Values of Fermi velocity and density of states near the Fermi level for 7 crystals that contain aluminium are given below. They were computed with Elk using LDA. All structures had been relaxed beforehand using r2SCAN. The mean atomic mass is not a calculated result. It follows from the chemical formula.

```
crystal           mean atomic mass (u)  mean Fermi velocity (×10⁵ m/s)  DOS within 0.2 eV of the Fermi level (states/eV per atom)
TiAl (P4/nmm)                       37                             2.5                                                      0.966
TiAlCuRh (F-43m)                    60                             2.8                                                      0.819
NbAlRhRu (P4mm)                     81                             4.0                                                      0.654
HfAlCoCu (Pmm2)                     82                             3.7                                                      0.691
TaAlCoCu (Pmm2)                     83                             3.3                                                      0.656
AlW (Cmme)                         105                             4.8                                                      0.606
AlPt (CsCl type)                   111                             9.4                                                      0.338
```

The highest density of states near the Fermi level in the table is that of TiAl (0.966 states/eV per atom), the lowest that of AlPt (0.338 states/eV per atom). Crystals with a higher Fermi velocity tend to have a lower density of states near the Fermi level. HfAlCoCu departs from the tendency relative to TaAlCoCu: Fermi velocity 3.7 ×10⁵ m/s against 3.3 ×10⁵ m/s, density of states near the Fermi level 0.691 states/eV per atom against 0.656 states/eV per atom. Its density of states near the Fermi level is thus higher although its Fermi velocity is higher.